Calculated density and volume per atom for crystals of space group Amm2

In this exercise we look at 15 crystals of space group Amm2. Their density and volume per atom were calculated with MACE-MPA-0, using MACE 0.3.16, and are listed in the table. The mean atomic mass is not a result of the calculations. It follows directly from the formula.

| crystal | mean atomic mass (u) | density (g/cm³) | volume per atom (Å³) |
|---|---|---|---|
| Li8GeSnO8 | 20.83 | 3.27 | 10.59 |
| MgGeO2 | 32.23 | 4.15 | 12.91 |
| Ca3LaTaAl3O12 | 35.65 | 5.19 | 11.42 |
| Ge7Sn | 78.39 | 5.25 | 24.77 |
| TaVIn2O8 | 49.13 | 5.48 | 14.89 |
| Sr2TiPbO6 | 52.63 | 6.03 | 14.48 |
| ScNb2VB4 | 40.62 | 6.09 | 11.08 |
| Zr2HfSiO8 | 43.08 | 6.41 | 11.17 |
| ZrSiPb2O6 | 62.97 | 7.39 | 14.14 |
| Zr3Ru2MoSi3 | 72.89 | 7.43 | 16.29 |
| ZrHfCo4Si2Ge2 | 70.69 | 8.35 | 14.05 |
| In3TlBi3Sb | 162.19 | 8.68 | 31.02 |
| In4Au4SnSb3 | 144.26 | 9.19 | 26.07 |
| HfTiFe2H2 | 56.68 | 9.27 | 10.15 |
| Ta2Co5Ir | 106.10 | 13.83 | 12.74 |

In most cases, a crystal with a higher mean atomic mass also has a larger volume per atom. HfTiFe2H2 goes against this tendency. Its mean atomic mass is higher than that of MgGeO2 (56.68 u against 32.23 u), yet its volume per atom, 10.15 Å³, is smaller than the 12.91 Å³ of MgGeO2. Another case to look at is Ta2Co5Ir compared with TaVIn2O8. Although Ta2Co5Ir has the higher mean atomic mass of the two, at 106.10 u against 49.13 u, its volume per atom is smaller: 12.74 Å³ for Ta2Co5Ir, 14.89 Å³ for TaVIn2O8. The 3 crystals that contain indium have a mean volume per atom of 23.99 Å³. For the others, the mean is 13.65 Å³. Looking at the volume per atom column, the largest value belongs to In3TlBi3Sb (31.02 Å³) and the smallest to HfTiFe2H2 (10.15 Å³).